For 18 point defects in crystals that contain nitrogen, we calculated the maximum gap near the Fermi level and change in volume per atom with PBE, using Quantum ESPRESSO. The results are collected in the table below.

| crystal | crystal structure | defect | max. gap near the Fermi level (eV) | change in volume (%) |
|---|---|---|---|---|
| MgSiN2 | Pna2_1 | 25% B | 3.7 | -4.0 |
| Y2Sc2InN5 | R3m | 12.5% Ti | 0.6 | -1.9 |
| ScAlN2 | R-3m | O-doped, cell of 28 atoms | 1.0 | -0.3 |
| TiSiN2O | Cm | 25% F | 2.0 | -0.3 |
| Sc3InN4 | Fmmm | O-doped, cell of 32 atoms | 0.9 | -0.2 |
| Sc2InN3 | P-3m1 | O-doped, cell of 24 atoms | 1.1 | 0.0 |
| GaN | Cmc2_1 | C-doped, +1.5% biaxial strain in the (11-20) plane, cell of 32 atoms | 1.5 | 0.1 |
| GaAlN2 | P3m1 | Zn-doped, cell of 36 atoms | 2.6 | 0.3 |
| BN | wurtzite | C-doped, cell of 36 atoms | 4.7 | 0.8 |
| Si3N4 | I-43d | 6.25% O | 3.6 | 0.9 |
| AlGaIn2N4 | I-4 | Pb-doped, cell of 32 atoms | 0.5 | 1.6 |
| Al2GaN3 | P6_3mc | 16.7% C | 1.4 | 1.9 |
| Y2CBrN3 | Cmmm | 8.33% O | 1.5 | 2.0 |
| Si2N2O | Cmc2_1 | S-doped, cell of 30 atoms | 2.7 | 2.8 |
| Al5GaN6 | P3m1 | 16.7% C | 1.9 | 2.8 |
| Sc3AlN4 | R-3m | 16.7% Cd | 0.6 | 2.9 |
| Si2GeN4 | Pm | 12.5% Sb | 1.7 | 4.6 |
| YAl2N3 | P-3m1 | Pb-doped, cell of 24 atoms | 0.7 | 5.1 |

The largest change in volume per atom belongs to Pb-doped YAl2N3, at 5.1 %. The smallest belongs to MgSiN2 with 25% B, at -4.0 %. No clear tendency links the change in volume per atom to the maximum gap near the Fermi level in this table.